Crystals with the Heusler structure: lattice parameter a, density, density of states near the Fermi level and minimum optical phonon frequency

The table lists the lattice parameter a, density, density of states near the Fermi level and minimum optical phonon frequency of 11 crystals with the Heusler structure, calculated with LDA in SIESTA.

| crystal | a (Å) | density (g/cm³) | DOS within 0.2 eV of the Fermi level (states/eV per atom) | min. optical phonon at Γ (cm⁻¹) |
|---|---|---|---|---|
| MnAlRu2 | 5.87 | 9.352 | 0.3 | 230 |
| AlGaNi2 | 5.67 | 7.812 | 0.4 | 169 |
| LiSc2Rh | 6.41 | 5.043 | 0.6 | 163 |
| Sc2ZnGa | 6.50 | 5.431 | 0.7 | 158 |
| Al2CuRh | 5.90 | 7.136 | 0.3 | 143 |
| Li2CdSi | 6.17 | 4.359 | 0.3 | 143 |
| FeOs2Sn | 6.16 | 15.791 | 1.1 | 138 |
| NiAg2Sn | 6.34 | 10.239 | 0.5 | 103 |
| YInAg2 | 6.81 | 8.833 | 0.3 | 101 |
| Li2InPb | 6.77 | 7.198 | 0.3 | 75 |
| In2NiSn | 6.85 | 8.409 | 0.5 | -69 |

A larger lattice parameter a mostly goes with a lower minimum optical phonon frequency in this table. Compare LiSc2Rh with FeOs2Sn. The lattice parameter a of LiSc2Rh is larger (6.41 Å against 6.16 Å), while its minimum optical phonon frequency is higher (163 cm⁻¹ against 138 cm⁻¹). Take YInAg2 (lattice parameter a 6.81 Å, minimum optical phonon frequency 101 cm⁻¹) and In2NiSn (lattice parameter a 6.85 Å, minimum optical phonon frequency -69 cm⁻¹): nearly the same lattice parameter a, but clearly different minimum optical phonon frequency. The 3 crystals that contain indium have a mean minimum optical phonon frequency of 36 cm⁻¹. For the others, the mean is 156 cm⁻¹.

Imaginary phonon frequencies appear in this table with a minus sign. Any such value indicates that the structure, as given, is not stable.